Point defects in crystals that contain sulfur: density of states near the Fermi level and defect formation energy

Here we collect the density of states near the Fermi level and defect formation energy of 15 point defects in crystals that contain sulfur. Every value was calculated with r2SCAN+rVV10, using VASP.

| crystal | crystal structure | defect | DOS within 0.4 eV of the Fermi level (states/eV per atom) | defect formation energy (eV) |
|---|---|---|---|---|
| TiMoSe2S2 | P3m1 | Mo interstitial, cell of 25 atoms | 0.37 | -0.841 |
| TaS2 | R3m | H interstitial, cell of 25 atoms | 0.41 | -0.534 |
| MoSnSe2S2 | P3m1 | Se-on-Sn antisite (next to 6 Se), cell of 36 atoms | 0.17 | 0.809 |
| Pt3Te2Se2S2 | P3m1 | Pt-on-Te antisite (site 2 of 2), cell of 36 atoms | 0.24 | 1.097 |
| ZrTiSe2S2 | P-3m1 | O interstitial, cell of 25 atoms | 0.34 | 1.195 |
| Pt3Se4S2 | C2/m | Pt-on-S antisite, cell of 27 atoms | 0.19 | 1.254 |
| ReMo3TeS7 | P3m1 | Re-on-Mo antisite (site 1 of 3), cell of 36 atoms | 0.36 | 1.978 |
| TaWSe2S2 | P3m1 | Se vacancy (next to 3 Ta), cell of 23 atoms | 0.19 | 2.376 |
| PtSeS | P3m1 | Se-on-Pt antisite (next to 6 S), cell of 36 atoms | 0.11 | 2.444 |
| TiMo3Se4S4 | Pmm2 | Mo vacancy (site 1 of 3), cell of 23 atoms | 0.14 | 2.899 |
| NbW2SnS8 | P-6m2 | Sn-on-S antisite (site 1 of 4), cell of 36 atoms | 0.31 | 3.135 |
| TaWTeS3 | P3m1 | S interstitial, cell of 25 atoms | 0.52 | 3.478 |
| Nb2WMoS8 | Pmm2 | Mo-on-S antisite (site 2 of 4), cell of 24 atoms | 0.44 | 3.954 |
| TaWMo2S8 | Pmm2 | W-on-S antisite (next to 1 Mo and 2 W), cell of 24 atoms | 0.21 | 5.122 |
| NbW2MoS8 | P-6m2 | S-on-W antisite, cell of 36 atoms | 0.28 | 6.390 |

We looked for a connection between the density of states near the Fermi level and the defect formation energy in these data, but there is no clear one. Looking down the density of states near the Fermi level column, the largest value belongs to the S interstitial in TaWTeS3 (0.52 states/eV per atom) and the smallest to the Se-on-Pt antisite in PtSeS (0.11 states/eV per atom).

We treat the defects as neutral, with energies given for exchange of atoms with the pure elements.